# Point defects in crystals that contain cobalt: calculated change in volume per atom and distance to the site's neighbours

Calculations with UPET 0.3.1 at the PET-OMat-S level supply the change in volume per atom and distance to the site's neighbours of the 6 point defects in crystals that contain cobalt assembled in the table.

| crystal | crystal structure | defect | change in volume (%) | mean distance to neighbours (Å) |
|---|---|---|---|---|
| YCo5 | P6/mmm | 6.67% Zn | 1.2 | 2.47 |
| CoSn2 | I4/mcm | 6.25% Sb | 0.1 | 3.17 |
| ZrCoF6 | Fm-3m | Sc-doped, cell of 32 atoms | -1.2 | 2.06 |
| FeCo | CsCl type | 3.7% Sc | 1.2 | 2.56 |
| Co | fcc | Sn-doped, cell of 27 atoms | 3.1 | 2.60 |
| Co2B | I4/mcm | 25% P | 5.9 | 2.20 |

Knowing the distance to the site's neighbours of a crystal in this set says little about its change in volume per atom, since the two vary without any evident pattern.